Results for crystals of two elements: mean nearest-neighbour distance and density

I've put the mean nearest-neighbour distance and density of 13 crystals of two elements into the table below. The figures come from PET-OMAD-S calculations run in UPET. The mean atomic mass follows from the formula alone and needs no calculation of this kind.

| crystal | structure | mean nearest-neighbour distance (Å) | mean atomic mass (u) | density (g/cm³) |
|---|---|---|---|---|
| LiC6 | P6/mmm | 1.56 | 11 | 2.220 |
| Si7C | R3 | 2.08 | 26 | 2.799 |
| Rb2S3 | Cmc2_1 | 2.56 | 53 | 3.037 |
| MoO3 | P6/mmm | 1.90 | 36 | 4.006 |
| YF3 | P-3m1 | 2.24 | 36 | 4.207 |
| ZrSe2 | P2_1/c | 2.67 | 83 | 6.148 |
| Al3Cu4 | C2/m | 2.53 | 48 | 6.205 |
| GaAs | rock salt | 2.65 | 72 | 6.429 |
| ReSb4 | P-1 | 2.64 | 135 | 8.602 |
| CrMo | CsCl type | 2.58 | 74 | 9.246 |
| CuMo | P4/mmm | 2.55 | 80 | 9.910 |
| HfAs | rock salt | 2.68 | 127 | 10.942 |
| Ta5As4 | I4/m | 2.64 | 134 | 12.271 |

The mean nearest-neighbour distance ranges from 1.56 Å for LiC6 up to 2.68 Å for HfAs. The table suggests that the mean nearest-neighbour distance tends to be larger in crystals whose mean atomic mass is higher, at least as a rule. There are exceptions, such as ReSb4 compared with ZrSe2. The mean atomic mass is higher for ReSb4, at 135 u rather than 83 u, and yet the mean nearest-neighbour distance is smaller, at 2.64 Å rather than 2.67 Å.